# Crystals that contain oxygen: minimum direct gap and effective hole mass from calculation

We calculated the minimum direct gap and effective hole mass of 7 crystals that contain oxygen using r2SCAN as implemented in VASP 6.6.1. The table below collects the values. The atomic positions and cells came from an earlier relaxation with PBEsol.

```
crystal,minimum direct gap (eV),hole mass (mₑ)
LiNbO2 (P6_3/mmc),1.8,0.6
Zr2HfTiO8 (R-3m),2.4,0.7
TiSnPb2O6 (R3m),3.1,0.8
Zn3SnO4 (Imm2),2.2,0.8
ZnSiBi2O6 (R3),3.5,1.3
ScBiO3 (R3c),3.6,1.8
LaB2ClO4 (P-1),5.3,2.4
```

Where the minimum direct gap was larger, the effective hole mass was usually larger too. One exception was Zr2HfTiO8 compared with Zn3SnO4. Its minimum direct gap was larger, at 2.4 eV versus 2.2 eV, but its effective hole mass, at 0.7 mₑ, was smaller than the 0.8 mₑ of Zn3SnO4. The largest minimum direct gap belonged to LaB2ClO4 (5.3 eV), the smallest to LiNbO2 (1.8 eV).